**Gap between filled and empty levels and outward shift of the neighbours of point defects in crystals that contain oxygen**

The gap between filled and empty levels and outward shift of the neighbours shown here were calculated for 9 point defects in crystals that contain oxygen with the unnamed code at the PBEsol level.

| crystal | crystal structure | defect | gap between filled and empty levels (eV) | mean outward shift of neighbours (Å) |
|---|---|---|---|---|
| Mg2GeSnO6 | R3 | Sn vacancy, cell of 39 atoms | 0.00 | 0.200 |
| K2NbSbO6 | Pmm2 | Sb vacancy, cell of 39 atoms | 0.00 | 0.102 |
| Ti2AlCuO6 | R3 | Cu vacancy, cell of 39 atoms | 0.00 | 0.069 |
| CaRu2O6 | P-31m | Ca-on-Ru antisite, cell of 27 atoms | 0.00 | 0.297 |
| SiGe2SnO8 | P1 | Si-on-Ge antisite (site 1 of 2), cell of 36 atoms | 3.41 | −0.126 |
| Sr2ZnMoO6 | I4/m | O vacancy (6-fold site), cell of 29 atoms | 0.00 | 0.082 |
| Ga2O3 | C2/m | Ga vacancy (4-fold site), cell of 29 atoms | 0.02 | 0.055 |
| Ba2ScTaO6 | P4/mmm | Ba vacancy, cell of 29 atoms | 0.00 | 0.076 |
| SrHfO3 | Pnma | O vacancy (site 1 of 2), cell of 39 atoms | 0.74 | −0.004 |

The outward shift of the neighbours ranges from −0.126 Å for the Si-on-Ge antisite in SiGe2SnO8 to 0.297 Å for the Ca-on-Ru antisite in CaRu2O6. A larger outward shift of the neighbours tends to come with a smaller gap between filled and empty levels.